Below are 16 crystals that contain cadmium, each with its Debye temperature, elastic constant C11 and shear modulus as calculated with r2SCAN in the unnamed plane-wave code.

| crystal | elastic Debye temperature (K) | C11 (GPa) | shear modulus (GPa) |
|---|---|---|---|
| Cd5HgSe3S3 (P3m1) | 188 | 81.7 | 16 |
| ScCd (CsCl type) | 296 | 95.7 | 37 |
| YCd4AsO4 (P4/mmm) | 312 | 162.6 | 38 |
| GaCd2CuS4 (I-42m) | 274 | 87.2 | 24 |
| GaInCdTe4 (I-4) | 174 | 41.6 | 16 |
| Al2CdTe4 (P-42m) | 196 | 51.8 | 17 |
| Mn3CdGe2 (P6/mmm) | 325 | 110.5 | 44 |
| MgCdSe2 (P-4m2) | 213 | 78.0 | 16 |
| MgCdHgSe3 (P3m1) | 181 | 76.3 | 15 |
| CdO (rock salt) | 363 | 222.3 | 53 |
| LaCd (CsCl type) | 178 | 57.4 | 19 |
| Cd5Se2S3 (I-4m2) | 201 | 84.5 | 16 |
| CdPbAs2 (I-42d) | 192 | 65.8 | 21 |
| Zn5CdTe5S (P3m1) | 219 | 78.2 | 22 |
| CdHg2Te3 (P3m1) | 141 | 61.9 | 13 |
| ZnCd2Se2S (I-4m2) | 221 | 90.8 | 20 |

The Debye temperature ranges from 141 K for CdHg2Te3 up to 363 K for CdO. Crystals with a higher elastic constant C11 mostly have a higher Debye temperature too. MgCdHgSe3 and Al2CdTe4 go against this. MgCdHgSe3 has the higher elastic constant C11, 76.3 GPa to 51.8 GPa, while its Debye temperature of 181 K is lower than the 196 K of Al2CdTe4. Cd5HgSe3S3 against MgCdSe2 is another exception. Cd5HgSe3S3 has the higher elastic constant C11, 81.7 GPa against 78.0 GPa, yet its Debye temperature is lower: 188 K against 213 K. Averaged over the 3 crystals that contain mercury, the Debye temperature is 170 K. Over the remaining ones it is 243 K.